## Calculated density and formation energy of crystals of space group Cm that contain arsenic

The following table gives calculated values for the density and formation energy of 9 crystals of space group Cm that contain arsenic. All values come from SevenNet-l3i5 calculations performed in SevenNet.

\begin{tabular}{lrr}
\hline
crystal & density (g/cm³) & formation energy (eV/atom) \\
\hline
GaIn2As2P & 5.005 & -0.287 \\
Ga4As3P & 4.843 & -0.353 \\
Ga5SbAsPN2 & 5.453 & -0.074 \\
GaAlAs2 & 4.304 & -0.427 \\
In4As3P & 5.151 & -0.239 \\
AlGa2InSbAs3 & 4.914 & -0.292 \\
Ga5InSb3As3 & 5.301 & -0.217 \\
Al4As3P & 3.321 & -0.530 \\
Al2GaBAs4 & 4.273 & -0.215 \\
\hline
\end{tabular}

Among the crystals in the table, Ga5SbAsPN2 has the highest density, at 5.453 g/cm³, while Al4As3P has the lowest, at 3.321 g/cm³. As a rule, those crystals whose density is higher also have a formation energy that is higher. Not every pair follows the trend. GaIn2As2P, whose density is higher than that of Al2GaBAs4 (5.005 g/cm³ versus 4.273 g/cm³), has a formation energy of −0.287 eV/atom, which is lower than the −0.215 eV/atom found for Al2GaBAs4.